## Computed transverse speed of sound, volume per atom, Young's modulus and formation energy of selected crystals that contain tellurium

The transverse speed of sound, volume per atom, Young's modulus and formation energy of 12 crystals that contain tellurium were computed with VASP, using PBEsol, and are shown in the following table. Keep in mind that such calculations cannot tell us whether every one of these crystals can actually be made. Some are known only on paper.

| crystal | transverse speed of sound (km/s) | volume per atom (Å³) | Young's modulus (GPa) | formation energy (eV/atom) |
|---|---|---|---|---|
| In2CdTe4 (I-4) | 1.6 | 34.508 | 36 | -0.3185 |
| ZnCdHgTe3 (Imm2) | 1.6 | 32.144 | 44 | -0.2949 |
| ZnCd2Te3 (Imm2) | 1.7 | 31.987 | 44 | -0.3801 |
| MgZnCdTe3 (P6_3mc) | 1.7 | 31.826 | 39 | -0.5105 |
| Hg5Te2Se3 (R3m) | 1.3 | 31.219 | 38 | -0.1640 |
| Pb4Te2SeS (Pmmm) | 1.9 | 30.488 | 72 | -0.4006 |
| Hg3TeS2 (P3m1) | 1.3 | 28.390 | 38 | -0.1289 |
| Cd4TeSeS2 (I-4) | 1.7 | 27.775 | 43 | -0.5295 |
| Sn3TeSeS (Cm) | 2.2 | 26.878 | 75 | -0.3864 |
| Sc2TeS2 (Immm) | 2.9 | 24.176 | 80 | -1.6989 |
| Ge2TeSe (R3m) | 2.3 | 23.997 | 79 | -0.1614 |
| Al2TeC (P-4m2) | 3.1 | 18.646 | 107 | -0.0185 |

Crystals with a higher Young's modulus mostly have a higher transverse speed of sound as well. The tendency does not hold for ZnCdHgTe3 and MgZnCdTe3. With 44 GPa against 39 GPa, ZnCdHgTe3 has the higher Young's modulus, but with 1.6 km/s against 1.7 km/s, its transverse speed of sound is lower. The mean transverse speed of sound is 1.4 km/s for the 3 crystals that contain mercury and 2.1 km/s for all others.